Results for crystals that contain strontium, volume per atom and density

Below you'll find volume per atom and density of 10 crystals that contain strontium, as calculated with SevenNet-0 in SevenNet 0.13.0. Unlike the other columns, the mean atomic mass follows from the formula alone.

| crystal | mean atomic mass (u) | volume per atom (Å³) | density (g/cm³) |
|---|---|---|---|
| Sr3Hf2O7 (I4/mmm) | 61.0 | 14.96 | 6.77 |
| SrClF (P4/nmm) | 47.4 | 20.38 | 3.86 |
| SrPbTe2 (R-3m) | 137.5 | 36.93 | 6.18 |
| SrCaRu2O6 (Amm2) | 42.6 | 12.00 | 5.89 |
| Sr3ZrSn2O9 (P-3m1) | 49.0 | 14.21 | 5.73 |
| SrNi2As2 (I4/mmm) | 71.0 | 18.00 | 6.55 |
| SrFeCO2 (P4/mmm) | 37.5 | 11.81 | 5.27 |
| Sr2PdO3 (Immm) | 54.9 | 15.58 | 5.86 |
| SrCd (CsCl type) | 100.0 | 34.03 | 4.88 |
| BaSrHf2O6 (Amm2) | 67.8 | 14.51 | 7.76 |

Of all entries, SrPbTe2 shows the largest volume per atom, 36.93 Å³, and SrFeCO2 the smallest, 11.81 Å³. In general, a higher mean atomic mass comes with a larger volume per atom in this table. BaSrHf2O6 goes against this: its mean atomic mass is higher than that of SrClF (67.8 u against 47.4 u), yet its volume per atom is smaller, 14.51 Å³ against 20.38 Å³.

As with any calculation of this kind, it is not clear from these results whether all of these crystals can be made. Some have never been made.